### Volume per atom and density of crystals that contain calcium

Listed below are 12 crystals that contain calcium with their volume per atom and density, as computed with SevenNet-l3i5 in SevenNet.

| crystal | structure | volume per atom (Å³) | density (g/cm³) |
|---|---|---|---|
| CaLiAlF6 | P312 | 12.11 | 2.865 |
| BaCaAl7Ga | P2 | 22.52 | 3.215 |
| SrCaZr2O6 | P4/mmm | 14.61 | 4.617 |
| SrCa4S5 | R-3m | 24.24 | 2.796 |
| Ca3SnN | Pm-3m | 23.55 | 3.567 |
| CaMnPb2 | I4/mmm | 26.77 | 7.901 |
| CaHfO3 | cubic perovskite | 13.83 | 6.403 |
| Ca4PtO6 | R-3c | 13.22 | 5.154 |
| SrCaRu2O6 | P4/mmm | 12.38 | 5.710 |
| CaCuO2 | P4/mmm | 12.02 | 4.685 |
| CaZrO3 | Pnma | 13.32 | 4.469 |
| CaSnF6 | R-3 | 18.82 | 3.008 |

Among the crystals listed, the volume per atom gives no clear indication of the density. Mean atomic mass in u, divided by volume per atom in Å³ and multiplied by 1.6605, gives the density in g/cm³. For the 6 crystals that contain oxygen, the volume per atom averages 13.23 Å³. The remaining crystals average 21.34 Å³. The volume per atom is largest for CaMnPb2, at 26.77 Å³, and smallest for CaCuO2, at 12.02 Å³.